## Table of calculated surface energy and mean nearest-neighbour distance: films with (010) faces

The table below lists the surface energy and mean nearest-neighbour distance of 9 films with (010) faces. All values were calculated with MACE-MPA-0 in MACE.

```
crystal	crystal structure	film	surface energy (J/m²)	mean nearest-neighbour distance (Å)
WMo4(010)	Fmmm	8.9 Å	2.9	2.6808
Ta2VCN2(010)	Amm2	18.1 Å	2.7	1.9881
TiNbMo2(010)	Imm2	4.5 Å	2.2	2.6231
W3SiGe5(010)	Fmm2	14.1 Å	1.2	2.6377
In2Ni3Sb2(010)	Cm	8.1 Å	0.9	2.5599
FeTeS(010)	P2_1/c	5.9 Å	0.3	2.2819
Al3Cu4AgPt2(010)	Cm	8.4 Å	1.1	2.5177
Li2TiO3(010)	Immm	5.9 Å	0.8	1.9479
WMo(010)	Cmmm	9.0 Å	3.0	2.6947
```

In most cases, a higher surface energy goes together with a larger mean nearest-neighbour distance. Comparing Ta2VCN2(010) with In2Ni3Sb2(010) shows an exception. The surface energy of Ta2VCN2(010) is higher (2.7 J/m² against 0.9 J/m²), while its mean nearest-neighbour distance is smaller (1.9881 Å against 2.5599 Å). The 3 crystals that contain molybdenum have a mean surface energy of 2.7 J/m². For the others, the mean is 1.2 J/m².